## Crystals of space group P-6m2: Debye temperature and elastic constant C12

The following table gives the calculated Debye temperature and elastic constant C12 for each of 7 crystals of space group P-6m2. All values were obtained with PBE in the unnamed plane-wave code.

```
crystal    elastic Debye temperature (K)  C12 (GPa)
Nb3CN2                            709.34      195.8
NiRu3                             497.04      174.9
HfNbN2                            564.87      174.8
LuGaIn2O6                         384.19      147.9
ScAlBi2O6                         356.83      125.4
La3ScGe3                          236.43       51.1
Mg2TeSe                           264.82       39.7
```

In most cases, the crystals whose elastic constant C12 is higher are also those whose Debye temperature is higher. The tendency does not hold in every case. Compare NiRu3 and HfNbN2: the former has the higher elastic constant C12 (174.9 GPa against 174.8 GPa), but its Debye temperature is lower (497.04 K against 564.87 K). Among these crystals, Nb3CN2 has the highest Debye temperature and La3ScGe3 the lowest.